We calculate the lattice parameter c, density, lattice parameter b and Young's modulus of 7 crystals of space group F222 that contain germanium with SevenNet-0 in SevenNet 0.13.0 and collect the values in the table below.

| crystal | c (Å) | density (g/cm³) | b (Å) | Young's modulus (GPa) |
|---|---|---|---|---|
| TiWSi2Ge2 | 8.7914 | 8.123 | 8.354 | 151.86 |
| TiVGe4 | 8.8372 | 6.967 | 8.465 | 127.68 |
| TiMoSi2Ge2 | 8.6988 | 6.388 | 8.504 | 123.54 |
| ScVGe4 | 9.1461 | 6.469 | 8.582 | 91.07 |
| TiNbGe4 | 9.0882 | 7.273 | 8.619 | 135.72 |
| ZrVGe4 | 9.1852 | 7.226 | 8.638 | 109.27 |
| LuVGe4 | 9.3667 | 8.256 | 8.693 | 69.63 |

A higher Young's modulus tends to go with a smaller lattice parameter c. Compare TiNbGe4 with TiMoSi2Ge2: TiNbGe4 has the higher Young's modulus (135.72 GPa versus 123.54 GPa) but the larger lattice parameter c (9.0882 Å versus 8.6988 Å). The 4 crystals that contain titanium have a mean Young's modulus of 134.70 GPa, the others one of 89.99 GPa.